For 17 crystals that contain germanium I calculated density and volume per atom with GFN1-xTB. The runs were done in tblite 0.8.0, and the results are in the table. The mean atomic mass is not a calculated result. It follows directly from the formula.

```
crystal          mean atomic mass (u)  density (g/cm³)  volume per atom (Å³)
Si5Ge3 (Cm)                        45             3.11                 23.90
Si10GeSnC8 (P1)                    28             3.52                 13.40
Si4Ge3Sn (P3m1)                    56             3.89                 23.97
Si2GeN4 (I-42d)                    26             4.02                 10.91
Si6Ge3Sn2C (Cm)                    53             4.07                 21.63
Si7GeSn4 (Pm)                      62             4.09                 25.17
Si3Ge3Sn2 (Pm)                     67             4.47                 25.08
SiGe5 (Imm2)                       65             4.52                 23.94
Si3GeSn4 (Pmm2)                    79             4.78                 27.46
Si4Ge6SnPb (C2)                    73             4.79                 25.23
Si3Ge2Sn5 (R3m)                    82             4.91                 27.86
Ga4GeO8 (C2/m)                     37             5.32                 11.52
Ge18SnC5 (P31m)                    62             5.34                 19.25
SiGe6Sn5 (P31m)                    88             5.39                 27.17
Ge3Sn2 (R-3m)                      91             5.49                 27.54
Ge6SnPb (Pm)                       95             5.82                 27.18
GeSn (Iba2)                        96             6.33                 25.09
```

In most cases, the crystal with the larger volume per atom also has the higher mean atomic mass. Si3GeSn4 and GeSn do not fit the tendency. The volume per atom of Si3GeSn4 is larger (27.46 Å³ against 25.09 Å³), while its mean atomic mass is lower (79 u against 96 u). The largest volume per atom in the table belongs to Si3Ge2Sn5 (27.86 Å³), the smallest to Si2GeN4 (10.91 Å³). The volume per atom of Si7GeSn4 (25.17 Å³) is close to that of GeSn (25.09 Å³). Their mean atomic mass values, 62 u and 96 u, are not. Mean volume per atom: 24.31 Å³ for the 13 crystals that contain tin, 17.57 Å³ for the remaining ones.